This table holds the calculated effective hole mass, electron affinity and energy above the bulk of 10 single layers. The calculations were done in VASP 6.6.1 at the rev-vdW-DF2 level.

```json
[
  {"crystal": "V2Sn3O8", "hole mass (mₑ)": 1.44, "electron affinity (eV)": 3.600, "energy above the bulk (J/m²)": 0.318},
  {"crystal": "B2O3", "hole mass (mₑ)": 1.27, "electron affinity (eV)": 1.960, "energy above the bulk (J/m²)": 0.254},
  {"crystal": "PbI2", "hole mass (mₑ)": 1.18, "electron affinity (eV)": 3.982, "energy above the bulk (J/m²)": 0.169},
  {"crystal": "BiSbTeSe2", "hole mass (mₑ)": 0.47, "electron affinity (eV)": 4.953, "energy above the bulk (J/m²)": 0.356},
  {"crystal": "BiSbTe2Se", "hole mass (mₑ)": 0.37, "electron affinity (eV)": 4.643, "energy above the bulk (J/m²)": 0.345},
  {"crystal": "CdPTe3", "hole mass (mₑ)": 0.19, "electron affinity (eV)": 4.540, "energy above the bulk (J/m²)": 0.322},
  {"crystal": "Hf3Se5S", "hole mass (mₑ)": 0.19, "electron affinity (eV)": 5.165, "energy above the bulk (J/m²)": 0.322},
  {"crystal": "HfSeS", "hole mass (mₑ)": 0.18, "electron affinity (eV)": 5.327, "energy above the bulk (J/m²)": 0.319},
  {"crystal": "ZrHf4Se10", "hole mass (mₑ)": 0.18, "electron affinity (eV)": 5.207, "energy above the bulk (J/m²)": 0.341},
  {"crystal": "GeH", "hole mass (mₑ)": 0.09, "electron affinity (eV)": 4.019, "energy above the bulk (J/m²)": 0.156}
]
```

On the whole, a larger effective hole mass tends to come with a smaller electron affinity. Hf3Se5S and GeH go against this tendency. With an effective hole mass of 0.19 mₑ, Hf3Se5S is above GeH (0.09 mₑ), while the electron affinity of Hf3Se5S, 5.165 eV, is larger than that of GeH, 4.019 eV. The effective hole mass is largest for V2Sn3O8 (1.44 mₑ) and smallest for GeH (0.09 mₑ).